Ionisation energy and minimum direct gap for sheets that contain indium

Each of the 11 sheets that contain indium below appears with its ionisation energy and minimum direct gap, computed with PBE in GPAW 26.7.0.

| crystal | ionisation energy (eV) | minimum direct gap (eV) |
|---|---|---|
| InCl3 | 8.2 | 3.821 |
| InBiS3 | 6.5 | 1.825 |
| InI3 | 6.4 | 1.944 |
| In3Se2S | 6.0 | 1.556 |
| In2PBr | 5.6 | 0.861 |
| InAgI2 | 5.6 | 2.210 |
| InSbSe3 | 5.3 | 1.237 |
| InCuSe2 | 5.2 | 0.990 |
| AlInCdSe4 | 5.0 | 0.430 |
| In2Te3 | 4.9 | 0.754 |
| AlInCdTe4 | 4.5 | 0.301 |

Among these crystals, the highest ionisation energy belongs to InCl3, at 8.2 eV, and the lowest to AlInCdTe4, at 4.5 eV. Crystals with a higher ionisation energy mostly have a larger minimum direct gap as well. This does not hold for InBiS3 and InAgI2. The ionisation energy of InBiS3 is higher (6.5 eV against 5.6 eV), while its minimum direct gap is smaller (1.825 eV against 2.210 eV).